### Progress table: formation energy and volume per atom of crystals of space group R-3m

In this round I calculated formation energy and volume per atom for 10 crystals of space group R-3m using VASP 6.6.1 with LDA, and I list the values here.

```
crystal     formation energy (eV/atom)  volume per atom (Å³)
GeC                              0.475                  12.0
MnFe3                            0.056                  10.3
TaCo12Mo3                       -0.180                  10.9
Sc4C3                           -0.336                  15.3
CdHgS2                          -0.354                  19.6
Ta2Al3Co                        -0.420                  14.1
NaICl2                          -1.091                  27.3
SrCaTe2                         -1.736                  32.5
BaSrCuBrO2                      -2.301                  22.9
RbLaF4                          -3.929                  17.6
```

I see a general tendency for a larger volume per atom to go with a lower formation energy. I note an exception in NaICl2 compared with RbLaF4: its volume per atom is larger (27.3 Å³ versus 17.6 Å³), while its formation energy is higher (-1.091 eV/atom versus -3.929 eV/atom). Of the crystals in the table, SrCaTe2 has the largest volume per atom (32.5 Å³) and MnFe3 the smallest volume per atom (10.3 Å³).